## Computed formation energy and density for crystals of three elements

Using SIESTA at the PBE level, the formation energy and density were worked out for 14 crystals of three elements, as the table shows. The column of mean atomic masses derived from the formulas, not from the calculations.

```json
[
  {"crystal": "PtIrSi", "structure": "half-Heusler", "formation energy (eV/atom)": -0.592, "mean atomic mass (u)": 138, "density (g/cm³)": 15.0},
  {"crystal": "Ta4AlC3", "structure": "P6_3/mmc", "formation energy (eV/atom)": -0.653, "mean atomic mass (u)": 98, "density (g/cm³)": 12.6},
  {"crystal": "CoRuMo2", "structure": "P4/mmm", "formation energy (eV/atom)": 0.064, "mean atomic mass (u)": 88, "density (g/cm³)": 10.5},
  {"crystal": "ZnHgS2", "structure": "Cm", "formation energy (eV/atom)": -0.571, "mean atomic mass (u)": 83, "density (g/cm³)": 5.8},
  {"crystal": "Hf3SiO4", "structure": "Imm2", "formation energy (eV/atom)": -2.051, "mean atomic mass (u)": 78, "density (g/cm³)": 10.1},
  {"crystal": "HfWO4", "structure": "Pmmm", "formation energy (eV/atom)": -2.621, "mean atomic mass (u)": 71, "density (g/cm³)": 9.7},
  {"crystal": "HfWO5", "structure": "Pmn2_1", "formation energy (eV/atom)": -2.649, "mean atomic mass (u)": 63, "density (g/cm³)": 7.2},
  {"crystal": "NbWO4", "structure": "P-42_1m", "formation energy (eV/atom)": -2.252, "mean atomic mass (u)": 57, "density (g/cm³)": 8.0},
  {"crystal": "TiTaO4", "structure": "Cmc2_1", "formation energy (eV/atom)": -2.857, "mean atomic mass (u)": 49, "density (g/cm³)": 6.4},
  {"crystal": "YSc3N", "structure": "Pm-3m", "formation energy (eV/atom)": -0.639, "mean atomic mass (u)": 48, "density (g/cm³)": 3.9},
  {"crystal": "Li2IrO3", "structure": "C2/m", "formation energy (eV/atom)": -1.136, "mean atomic mass (u)": 42, "density (g/cm³)": 5.2},
  {"crystal": "TiNbC2", "structure": "P4/mmm", "formation energy (eV/atom)": -0.818, "mean atomic mass (u)": 41, "density (g/cm³)": 6.3},
  {"crystal": "Si2GeP4", "structure": "P2_1/m", "formation energy (eV/atom)": 0.151, "mean atomic mass (u)": 36, "density (g/cm³)": 2.6},
  {"crystal": "CaMg3O4", "structure": "Pm-3m", "formation energy (eV/atom)": -2.726, "mean atomic mass (u)": 22, "density (g/cm³)": 3.3}
]
```

Among these crystals, PtIrSi had the highest density, at 15.0 g/cm³, and Si2GeP4 the lowest, at 2.6 g/cm³. Crystals with a higher density mostly had a higher mean atomic mass as well. A counterexample came from NbWO4 and ZnHgS2: with 8.0 g/cm³ the density of NbWO4 was higher than the 5.8 g/cm³ of ZnHgS2, but its mean atomic mass of 57 u was lower than 83 u. Although the atoms of ZnHgS2 were heavier, it was the less dense of the two. They occupied 23.6 Å³ each, compared with 11.7 Å³ in NbWO4, and density is mean atomic mass over volume per atom. The volumes from PBE are usually a little larger than measured, so the densities here were likely slightly too low.